Crystals of space group C2/m: calculated volumes per atom

We calculate the volumes per atom of 8 crystals of space group C2/m with PET-OMat-S, using UPET, and collect the results in the table below. Unlike the other columns, the mean atomic mass comes from the chemical formula, not from a calculation.

```
crystal     mean atomic mass (u)  volume per atom (Å³)
In2AgAu3                     155                 20.08
La5SbN4                       87                 22.77
Ba2LaSbO6                     63                 16.60
Sr2CaTeO6                     44                 14.42
Na3In2CoO6                    38                 11.88
ScAlCu2O4                     33                 11.64
Li2VCrO4                      23                  9.34
SiO2                          20                  9.29
```

Sort the table by mean atomic mass, and the volume per atom mostly increases along with it. In2AgAu3 does not fit this tendency: its mean atomic mass is higher than that of La5SbN4 (155 u against 87 u), yet its volume per atom is smaller, 20.08 Å³ against 22.77 Å³. Of all entries, La5SbN4 shows the largest volume per atom (22.77 Å³) and SiO2 the smallest (9.29 Å³).